Lattice parameter b, lattice parameter a and formation energy of crystals of space group P2/m that contain nitrogen

The lattice parameter b, lattice parameter a and formation energy given here for 11 crystals of space group P2/m that contain nitrogen were obtained by calculation, using PBE as implemented in Quantum ESPRESSO 7.5.

| crystal | b (Å) | a (Å) | formation energy (eV/atom) |
|---|---|---|---|
| Zr2HfN3 | 3.234 | 5.606 | -1.7554 |
| ZrHfTi6N8 | 3.068 | 5.314 | -1.7097 |
| ZrTiN2 | 3.137 | 5.426 | -1.7025 |
| YSc4GaN6 | 3.215 | 5.578 | -1.5095 |
| Y6ScInN8 | 3.424 | 5.947 | -1.4732 |
| TiNbN2 | 3.052 | 5.349 | -1.3804 |
| Sc2AlInN4 | 3.184 | 5.399 | -1.0651 |
| Sc2GaInN4 | 3.219 | 5.434 | -0.8190 |
| TiMo3N4 | 2.862 | 4.944 | -0.7250 |
| HfMo3N4 | 2.927 | 5.004 | -0.6622 |
| ZrMo3N4 | 2.928 | 5.023 | -0.6551 |

As a general tendency, the lattice parameter a is larger where the lattice parameter b is larger. Not every pair follows the trend. ZrHfTi6N8, whose lattice parameter b is larger than that of TiNbN2 (3.068 Å versus 3.052 Å), has a lattice parameter a of 5.314 Å, which is smaller than the 5.349 Å found for TiNbN2.